## The band gaps of some crystals that contain germanium

We calculated the band gaps of 8 crystals that contain germanium with WC. The calculations were run in Quantum ESPRESSO. The results are in the table. The relaxation of the structures was done beforehand, with HSE06. The mean atomic mass follows from the formula alone. It is not a result of the calculations.

```json
[
  {"crystal": "GeSn4Te5 (I4)", "band gap (eV)": 0.482, "mean atomic mass (u)": 118.5},
  {"crystal": "AlGa3GeSb2Te (Cm)", "band gap (eV)": 0.214, "mean atomic mass (u)": 85.0},
  {"crystal": "Al2Ga2GeSb2Te (C2)", "band gap (eV)": 0.574, "mean atomic mass (u)": 79.6},
  {"crystal": "Al3GaGeSb2Te (Cm)", "band gap (eV)": 0.588, "mean atomic mass (u)": 74.3},
  {"crystal": "Al4GeSb2Te (I-42m)", "band gap (eV)": 0.923, "mean atomic mass (u)": 69.0},
  {"crystal": "MgGe2SeS2 (I4/mmm)", "band gap (eV)": 0.523, "mean atomic mass (u)": 52.1},
  {"crystal": "ZrHfSiGeO8 (I-4m2)", "band gap (eV)": 4.880, "mean atomic mass (u)": 41.5},
  {"crystal": "Zr2SiGeO8 (I-4m2)", "band gap (eV)": 4.665, "mean atomic mass (u)": 34.3}
]
```

The largest band gap belongs to ZrHfSiGeO8, with 4.880 eV. The smallest band gap belongs to AlGa3GeSb2Te, with 0.214 eV. The mean atomic mass and the band gap tend to move in opposite directions. A crystal with a higher mean atomic mass usually has a smaller band gap. An exception is Al3GaGeSb2Te. Its mean atomic mass is higher than that of MgGe2SeS2, at 74.3 u against 52.1 u. Its band gap is larger, though, at 0.588 eV against 0.523 eV. 5 crystals in the table contain tellurium. Their mean band gap is 0.556 eV. The other crystals have a mean band gap of 3.356 eV.